Crystals of space group Cmmm, Fermi velocity and density of states near the Fermi level

This table lists the Fermi velocity and density of states near the Fermi level of 16 crystals of space group Cmmm, which I calculated with r2SCAN in VASP. The geometries were relaxed with PBE in a separate step before I ran these calculations. Note on the mean atomic mass: it is derived from the formula, not from the calculations.

\begin{tabular}{lrrr}
\hline
crystal & mean Fermi velocity (×10⁵ m/s) & DOS within 0.2 eV of the Fermi level (states/eV per atom) & mean atomic mass (u) \\
\hline
Ni3Pd & 3.3 & 0.844 & 71 \\
Sc2AlGa & 3.4 & 0.505 & 47 \\
CoNiCu2 & 3.4 & 0.793 & 61 \\
FeCo2Ni & 3.4 & 0.784 & 58 \\
TiTa & 3.6 & 1.706 & 114 \\
NiPtRu2 & 3.7 & 1.456 & 114 \\
Ti2AlGa & 3.7 & 0.737 & 48 \\
Co3Rh & 3.8 & 0.833 & 70 \\
V3Mn & 3.9 & 0.928 & 52 \\
HfTiSi2 & 4.2 & 0.499 & 71 \\
CoRu & 4.8 & 0.988 & 80 \\
HfW & 5.1 & 1.125 & 181 \\
Ta2AlGa & 6.1 & 0.371 & 115 \\
TaW & 6.4 & 0.751 & 182 \\
ReMo & 7.3 & 0.840 & 141 \\
InAu & 9.6 & 0.379 & 156 \\
\hline
\end{tabular}

Most crystals with a higher Fermi velocity also come out with a higher mean atomic mass. Compare Ti2AlGa with Ni3Pd. With 3.7 ×10⁵ m/s against 3.3 ×10⁵ m/s, Ti2AlGa has a higher Fermi velocity, yet its mean atomic mass of 48 u is lower than the 71 u of Ni3Pd. The tendency likewise fails for V3Mn against TiTa. The Fermi velocity is higher for V3Mn (3.9 ×10⁵ m/s) than for TiTa (3.6 ×10⁵ m/s), while the mean atomic mass is lower for V3Mn (52 u) than for TiTa (114 u). Averaged over the 4 crystals that contain nickel, the Fermi velocity is 3.5 ×10⁵ m/s. For the rest it is 5.2 ×10⁵ m/s. The Fermi velocity ranges from 3.3 ×10⁵ m/s for Ni3Pd up to 9.6 ×10⁵ m/s for InAu.